For 11 point defects in crystals that contain magnesium I computed the gap between filled and empty levels and maximum atomic spin moment with r2SCAN in the unnamed plane-wave code. The table gives the results. The calculations start from structures previously relaxed with PBEsol.

```
crystal    crystal structure                                               defect  gap between filled and empty levels (eV)  max. spin moment of an atom (μB)
MgZnO2                  R-3m   6.25% Au, −1.5% biaxial strain in the (0001) plane                                      0.00                              0.49
Mg3Zn2O5                R-3m                         Zn vacancy, cell of 39 atoms                                      0.00                              0.21
Mg5ZnO6                 Amm2                         Zn vacancy, cell of 47 atoms                                      0.00                              0.21
Mg2SnS3                P-3m1                           Br-doped, cell of 54 atoms                                      0.18                              0.07
MgSiN2                Pna2_1                         Si vacancy, cell of 31 atoms                                      0.36                              0.56
MgGa2GeN4                I-4                         Mg vacancy, cell of 31 atoms                                      0.41                              0.38
Mg4ZnO5                 Immm                            N-doped, cell of 50 atoms                                      0.54                              0.46
MgCoGeO4                Imma                         Ge vacancy, cell of 27 atoms                                      0.88                              2.76
MgCoO2                    Pc  O vacancy (next to 3 Co and 1 Mg), cell of 31 atoms                                      1.02                              2.33
MgTiGeO5                Amm2                           Cu-doped, cell of 48 atoms                                      1.32                              0.66
MgF2                P4_2/mnm                     H interstitial, cell of 25 atoms                                      3.37                              0.63
```

Of all entries, the Ge vacancy in MgCoGeO4 shows the largest maximum atomic spin moment, at 2.76 μB, while the smallest maximum atomic spin moment belongs to Br-doped Mg2SnS3, at 0.07 μB. Most crystals with a larger maximum atomic spin moment also have a larger gap between filled and empty levels. This does not hold for the Ge vacancy in MgCoGeO4 and the H interstitial in MgF2. With 2.76 μB against 0.63 μB, the Ge vacancy in MgCoGeO4 has the larger maximum atomic spin moment, yet its gap between filled and empty levels is smaller: 0.88 eV against 3.37 eV.